# Band gap and ionisation energy of films with (11-20) faces

This table gives band gap and ionisation energy for 10 films with (11-20) faces, all values calculated with PBE in CP2K. Structural relaxation preceded the calculations and was done with PBEsol.

```
crystal            crystal structure             film  band gap (eV)  ionisation energy (eV)
SrPbF4(11-20)                   R-3m            6.2 Å            4.4                    5.64
Al3As2P(11-20)                  P3m1            5.9 Å            0.3                    5.50
Al2AsP(11-20)                    R3m            5.9 Å            0.3                    5.48
ZnGeN2(11-20)                    R3m            9.6 Å            0.3                    5.37
ZnCd2Te2S(11-20)                P3m1            6.5 Å            1.7                    5.32
In3AsP2(11-20)                  P3m1            8.4 Å            1.2                    5.16
CaAlInO4(11-20)                  R3m            6.8 Å            2.1                    5.13
SiGe(11-20)                     R-3m  5.9 Å, H-capped            1.6                    4.76
Pb5TeSe2S2(11-20)               R-3m            4.3 Å            1.5                    4.71
GeSnTe2(11-20)                   R3m            8.6 Å            0.4                    4.16
```

Of the crystals listed, SrPbF4(11-20) has the highest ionisation energy (5.64 eV) and GeSnTe2(11-20) the lowest ionisation energy (4.16 eV). Band gap and ionisation energy are not clearly related in these crystals. The mean ionisation energy is 4.73 eV for the 3 crystals that contain tellurium and 5.29 eV for the remainder.